Single layers: density of states near the Fermi level and mean nearest-neighbour distance

The following table holds calculated density of states near the Fermi level and mean nearest-neighbour distance for 8 single layers. Quantum ESPRESSO was used with PBEsol for all of them.

```json
[
  {"crystal": "CuSnO2", "DOS within 0.2 eV of the Fermi level (states/eV per atom)": 0.219, "mean nearest-neighbour distance (Å)": 1.9981},
  {"crystal": "Re2Se3S", "DOS within 0.2 eV of the Fermi level (states/eV per atom)": 0.229, "mean nearest-neighbour distance (Å)": 2.4354},
  {"crystal": "Ge2Se3S", "DOS within 0.2 eV of the Fermi level (states/eV per atom)": 0.255, "mean nearest-neighbour distance (Å)": 2.4850},
  {"crystal": "Sc4NCl4O", "DOS within 0.2 eV of the Fermi level (states/eV per atom)": 0.259, "mean nearest-neighbour distance (Å)": 2.3477},
  {"crystal": "VMoS4", "DOS within 0.2 eV of the Fermi level (states/eV per atom)": 0.523, "mean nearest-neighbour distance (Å)": 2.3428},
  {"crystal": "TiMoTe2Se2", "DOS within 0.2 eV of the Fermi level (states/eV per atom)": 0.552, "mean nearest-neighbour distance (Å)": 2.5926},
  {"crystal": "ZrTaTe2S2", "DOS within 0.2 eV of the Fermi level (states/eV per atom)": 0.555, "mean nearest-neighbour distance (Å)": 2.5926},
  {"crystal": "VF3", "DOS within 0.2 eV of the Fermi level (states/eV per atom)": 0.870, "mean nearest-neighbour distance (Å)": 1.9384}
]
```

Sort the crystals by density of states near the Fermi level. The mean nearest-neighbour distance then follows no clear trend. VF3 has the highest density of states near the Fermi level, with 0.870 states/eV per atom. CuSnO2 has the lowest, with 0.219 states/eV per atom.